The table covers 8 films that contain oxygen. Its columns give the surface energy, band gap, electron affinity and mean nearest-neighbour distance. Every value comes from a calculation with optB88-vdW in SIESTA.

```
crystal	crystal structure	film	surface energy (J/m²)	band gap (eV)	electron affinity (eV)	mean nearest-neighbour distance (Å)
CdSnO3(100)	C2/m	17.4 Å	0.8	0.58	6.32	2.107
Cd2SnO4(010)	Pbam	15.2 Å	1.2	0.49	5.63	2.160
CuAgO(100)	P4_322	4.4 Å	0.9	0.25	5.15	1.939
Rh2O3(0001)	R-3c	9.2 Å	1.6	0.44	4.75	1.997
ZnO(10-10)	wurtzite	8.5 Å	1.3	1.28	4.59	1.926
SiO2(100)	P4_2/mnm	10.6 Å	1.6	4.37	4.42	1.761
ZrO2(001)	I4_1/amd	8.0 Å	1.4	3.12	2.81	2.087
HfO2(010)	P2_12_12	10.3 Å	3.1	2.60	1.63	2.017
```

SiO2(100) has the largest band gap in the table, at 4.37 eV. CuAgO(100) has the smallest, at 0.25 eV. The band gap tends to fall as the electron affinity rises. It is mostly smaller where the electron affinity is larger. CdSnO3(100) and CuAgO(100) break the tendency. With 6.32 eV, the electron affinity of CdSnO3(100) is larger than the 5.15 eV of CuAgO(100). Its band gap, 0.58 eV, is larger than the 0.25 eV of CuAgO(100).